## Phosphorus-doped crystals: substitution energy, change in volume per atom, distance to the site's neighbours and density of states near the Fermi level

VASP calculations at the PBE level were carried out for 10 phosphorus-doped crystals, and the resulting substitution energy, change in volume per atom, distance to the site's neighbours and density of states near the Fermi level are tabulated below.

\begin{tabular}{lrrrrrr}
\hline
crystal & crystal structure & defect & substitution energy (eV) & change in volume (\%) & mean distance to neighbours (Å) & DOS within 0.4 eV of the Fermi level (states/eV per atom) \\
\hline
TaSiC2 & P-4m2 & P-doped, cell of 32 atoms & -0.26 & 2.67 & 2.411 & 0.452 \\
SiSn & P3m1 & P-doped, cell of 24 atoms & -0.16 & -2.24 & 2.630 & 0.211 \\
Cu8SbAs3 & Amm2 & P-doped, cell of 24 atoms & 0.04 & -0.86 & 2.556 & 0.322 \\
Hf3TiC4 & R-3m & P-doped, cell of 32 atoms & 0.26 & 2.65 & 2.414 & 0.175 \\
PdTeSe & P3m1 & P-doped, cell of 27 atoms & 0.61 & -0.94 & 2.460 & 0.443 \\
HfNbAlC & P-3m1 & P-doped, cell of 32 atoms & 0.95 & 2.47 & 2.350 & 0.382 \\
W2MoC3 & P-6m2 & P-doped, cell of 24 atoms & 0.99 & 3.43 & 2.323 & 0.172 \\
Nb2C & CdI2 type & P-doped, cell of 27 atoms & 1.03 & 2.77 & 2.348 & 0.513 \\
NbMoCN & P3m1 & P-doped, cell of 32 atoms & 1.13 & 3.02 & 2.361 & 0.438 \\
LaB4C2 & Amm2 & P-doped, cell of 28 atoms & 1.76 & 4.79 & 1.977 & 0.203 \\
\hline
\end{tabular}

Where the change in volume per atom is larger, the distance to the site's neighbours is, as a rule, smaller. An exception is formed by P-doped TaSiC2 and P-doped HfNbAlC: the change in volume per atom of P-doped TaSiC2 (2.67 %) is larger than that of P-doped HfNbAlC (2.47 %), yet its distance to the site's neighbours (2.411 Å) is larger than that of P-doped HfNbAlC (2.350 Å). Averaged over the 7 crystals that contain carbon, the change in volume per atom is 3.11 %. For the other crystals the average is −1.35 %. For the defect energies, neutral defects and exchange of atoms with the pure elements are assumed.